## Table of band gap, ionisation energy and electron affinity for films with (100) faces

Here we compare 8 films with (100) faces. For each one the table gives the band gap, ionisation energy and electron affinity. The values come from LDA calculations in Quantum ESPRESSO 7.5. PBE provides the relaxed structures. The calculations here start from them.

| crystal | crystal structure | film | band gap (eV) | ionisation energy (eV) | electron affinity (eV) |
|---|---|---|---|---|---|
| Sc2GeTe4(100) | I-4m2 | 8.9 Å | 0.573 | 5.050 | 4.477 |
| Al2CO(100) | Ima2 | 7.9 Å | 0.267 | 5.130 | 4.863 |
| GaIn2Sb3(100) | I-4m2 | 9.2 Å | 0.400 | 4.745 | 4.345 |
| PdPtS2(100) | – | 9 Å, S at the surface | 0.148 | 5.734 | 5.587 |
| LiBeAs(100) | P4/nmm | 5.6 Å | 0.485 | 4.469 | 3.984 |
| Si4Ge(100) | C2/m | 11.3 Å, H-capped | 1.054 | 4.920 | 3.866 |
| MgF2(100) | – | 9 Å, F at the surface | 6.142 | 9.838 | 3.696 |
| Mg2ClF3(100) | – | 9 Å, Cl at the surface | 2.982 | 7.417 | 4.435 |

The electron affinity ranges from 3.696 eV for MgF2(100) to 5.587 eV for PdPtS2(100). Crystals with a larger band gap mostly have a smaller electron affinity. An exception is Sc2GeTe4(100) against GaIn2Sb3(100). Its band gap is larger (0.573 eV against 0.400 eV), yet its electron affinity is larger (4.477 eV against 4.345 eV).